### The effective hole mass and band gap of crystals of four elements

Calculations with SIESTA 5.4.2 at the AM05 level furnish the effective hole mass and band gap of the 8 crystals of four elements collected in the following table. Before these calculations, the structures were relaxed using r2SCAN.

```
crystal     structure  hole mass (mₑ)  band gap (eV)
BaHfSb2O8       P-3m1            2.39          2.595
Ba3Ta2SnO9   P6_3/mmc            0.88          2.258
ZrHfTi2O8        Cmm2            2.21          2.257
Ba2HfTiO6      P4/mmm            1.17          1.782
NbAlSn2O6        Amm2            0.51          1.439
YScBN3           Imm2            1.18          0.763
AlInAg2Te4        I-4            0.20          0.676
Ti2MnNiO6          R3            3.02          0.399
```

The band gap does not appear to follow the effective hole mass in any consistent way here. At 3.02 mₑ, the effective hole mass of Ti2MnNiO6 is the largest in the table, whereas that of AlInAg2Te4, at 0.20 mₑ, is the smallest.